### Calculated values of volume per atom, density, lattice parameter c and formation energy for crystals of space group R3c that contain sulfur

For 9 crystals of space group R3c that contain sulfur, the table gives the volume per atom, density, lattice parameter c and formation energy. The values come from calculations with PBE, carried out in GPAW.

| crystal | volume per atom (Å³) | density (g/cm³) | c (Å) | formation energy (eV/atom) |
|---|---|---|---|---|
| AgOsS3 | 18.149 | 7.2 | 15.9111 | 0.05 |
| ZnGeS3 | 18.773 | 4.1 | 16.8279 | -0.27 |
| ZnSiS3 | 17.328 | 3.6 | 16.2463 | -0.40 |
| ZnSnS3 | 20.688 | 4.5 | 17.3612 | -0.40 |
| GaInS3 | 20.735 | 4.5 | 17.2968 | -0.51 |
| AlInS3 | 19.912 | 4.0 | 17.0221 | -0.76 |
| AlGaS3 | 18.183 | 3.5 | 16.6506 | -0.78 |
| LiNbS3 | 19.621 | 3.3 | 17.0025 | -0.95 |
| ScGaS3 | 20.299 | 3.4 | 17.1965 | -1.18 |

The lattice parameter c and the volume per atom mostly rise together in this table. ZnSiS3 and AgOsS3 form an exception. The lattice parameter c of ZnSiS3 (16.2463 Å) is larger than that of AgOsS3 (15.9111 Å). Even so, the volume per atom of ZnSiS3 (17.328 Å³) is smaller than that of AgOsS3 (18.149 Å³).

PBE tends to overestimate volumes slightly. It therefore tends to underestimate densities slightly.